## Calculated elastic constant C13, minimum optical phonon frequency and longitudinal speed of sound of crystals of space group P3m1

The following values are calculated, not measured: elastic constant C13, minimum optical phonon frequency and longitudinal speed of sound for 14 crystals of space group P3m1, obtained with PET-OMAD-S in UPET 0.3.1. Note that the mean atomic mass column comes from the chemical formula, not from the calculations.

```
crystal	C13 (GPa)	mean atomic mass (u)	min. optical phonon at Γ (cm⁻¹)	longitudinal speed of sound (km/s)
TaNbC2	217.9	74	67.7	6.536
TaV5CN5	214.2	43	92.2	7.783
HfTaVN3	211.3	75	105.5	5.827
TiTaCN	199.8	64	162.4	6.928
Hf2NbCN2	174.6	82	103.9	6.302
Hf2TaC2N	171.3	96	99.4	5.908
TaNbVN3	152.8	61	142.3	7.593
YScN2	92.4	40	150.1	6.863
Al3AsPN	58.5	33	67.8	6.623
Be5CdTe3S3	42.3	53	27.8	4.880
Al6SbAs4P	36.4	51	38.0	5.497
In3AsP2	34.8	80	42.8	4.429
Ga2InAs3	32.0	80	39.5	4.301
Al2GaSb2P	31.6	66	41.5	4.772
```

The minimum optical phonon frequency and the longitudinal speed of sound broadly rise together. Crystals with a higher minimum optical phonon frequency mostly also have a higher longitudinal speed of sound. One departure from the trend: HfTaVN3 has a higher minimum optical phonon frequency than Al3AsPN (105.5 cm⁻¹ versus 67.8 cm⁻¹), while its longitudinal speed of sound is lower (5.827 km/s versus 6.623 km/s). Averaged over the 8 crystals that contain nitrogen, the longitudinal speed of sound is 6.728 km/s. For the rest of the table the mean is 5.069 km/s. The longitudinal speed of sound ranges from 4.301 km/s for Ga2InAs3 to 7.783 km/s for TaV5CN5. Some of the crystals considered exist only on paper, and calculations of this type do not indicate which of them can be made.